Table of shear modulus, longitudinal speed of sound and electronic permittivity for crystals that contain indium

This table holds the shear modulus, longitudinal speed of sound and electronic permittivity that I calculated for 12 crystals that contain indium. The calculations were done with PBEsol in VASP.

```json
[
  {"crystal": "InPO4 (I4_1/amd)", "shear modulus (GPa)": 62.0, "longitudinal speed of sound (km/s)": 6.662, "electronic relative permittivity": 3.5},
  {"crystal": "AlInO3 (R3m)", "shear modulus (GPa)": 88.6, "longitudinal speed of sound (km/s)": 7.389, "electronic relative permittivity": 4.0},
  {"crystal": "AlGaIn2O6 (R-3)", "shear modulus (GPa)": 86.8, "longitudinal speed of sound (km/s)": 6.415, "electronic relative permittivity": 4.6},
  {"crystal": "Zn2GaIn3O8 (R-3m)", "shear modulus (GPa)": 63.8, "longitudinal speed of sound (km/s)": 6.051, "electronic relative permittivity": 4.7},
  {"crystal": "ScInO3 (R3c)", "shear modulus (GPa)": 70.4, "longitudinal speed of sound (km/s)": 6.954, "electronic relative permittivity": 4.8},
  {"crystal": "ScInN2 (Pmc2_1)", "shear modulus (GPa)": 43.7, "longitudinal speed of sound (km/s)": 6.120, "electronic relative permittivity": 6.7},
  {"crystal": "K2AlInTe4 (I-42m)", "shear modulus (GPa)": 12.3, "longitudinal speed of sound (km/s)": 2.784, "electronic relative permittivity": 7.4},
  {"crystal": "YScAlInN4 (Cm)", "shear modulus (GPa)": 119.0, "longitudinal speed of sound (km/s)": 7.686, "electronic relative permittivity": 8.9},
  {"crystal": "Y2GaInN4 (P2/m)", "shear modulus (GPa)": 65.5, "longitudinal speed of sound (km/s)": 6.198, "electronic relative permittivity": 9.0},
  {"crystal": "Sc2AlInN4 (R3m)", "shear modulus (GPa)": 134.8, "longitudinal speed of sound (km/s)": 8.436, "electronic relative permittivity": 9.1},
  {"crystal": "NbInS2O2 (P2_1)", "shear modulus (GPa)": 37.8, "longitudinal speed of sound (km/s)": 4.787, "electronic relative permittivity": 9.3},
  {"crystal": "GaIn3S4 (Pm)", "shear modulus (GPa)": 22.2, "longitudinal speed of sound (km/s)": 3.541, "electronic relative permittivity": 10.2}
]
```

Crystals with a higher shear modulus mostly have a higher longitudinal speed of sound as well. An exception is Y2GaInN4: its shear modulus (65.5 GPa) is higher than that of InPO4 (62.0 GPa), yet its longitudinal speed of sound (6.198 km/s) is lower than that of InPO4 (6.662 km/s).